**Phosphorus-doped crystals and their distance to the site's neighbours and change in volume per atom**

We ran PET-OMAD-S+D3(BJ) calculations in UPET 0.3.1 for 8 phosphorus-doped crystals. The table shows the resulting distance to the site's neighbours and change in volume per atom.

| crystal | crystal structure | defect | mean distance to neighbours (Å) | change in volume (%) |
|---|---|---|---|---|
| SiC | Cmc2_1 | P-doped, +2% biaxial strain in the (11-20) plane, cell of 32 atoms | 2.1365 | 1.6 |
| WMoSe2S2 | P3m1 | P-doped, cell of 36 atoms | 2.4151 | 0.0 |
| WSeS | P3m1 | P-doped, cell of 48 atoms | 2.4397 | −0.1 |
| HfSe2 | CdI2 type | P-doped, −0.75% biaxial strain in the (0001) plane, cell of 27 atoms | 2.5168 | −0.4 |
| Sb2Te2S | P3m1 | P-doped, cell of 45 atoms | 2.6827 | −0.7 |
| W4Te3Se5 | Cm | P-doped, cell of 24 atoms | 2.4320 | −1.0 |
| TiSnS4 | P-3m1 | P-doped, −1.2% biaxial strain in the (0001) plane, cell of 24 atoms | 2.4507 | −1.1 |
| BiSbTe3 | R-3m | P-doped, cell of 30 atoms | 2.6527 | −2.0 |

Compare the distance to the site's neighbours and change in volume per atom columns. Mostly, where the distance to the site's neighbours is larger, the change in volume per atom is smaller. Take P-doped HfSe2 and P-doped W4Te3Se5. The distance to the site's neighbours of P-doped HfSe2 is larger (2.5168 Å vs. 2.4320 Å), but its change in volume per atom is larger (−0.4 % vs. −1.0 %). This goes against the trend.

Likewise, P-doped Sb2Te2S does not follow the trend when set against P-doped TiSnS4. Its distance to the site's neighbours is larger (2.6827 Å versus 2.4507 Å). But its change in volume per atom is larger (−0.7 % versus −1.1 %). Group the crystals by whether they contain tellurium. The 3 that do have a mean distance to the site's neighbours of 2.5891 Å. Those that do not have a mean of 2.3918 Å. The distance to the site's neighbours is largest for P-doped Sb2Te2S (2.6827 Å) and smallest for P-doped SiC (2.1365 Å).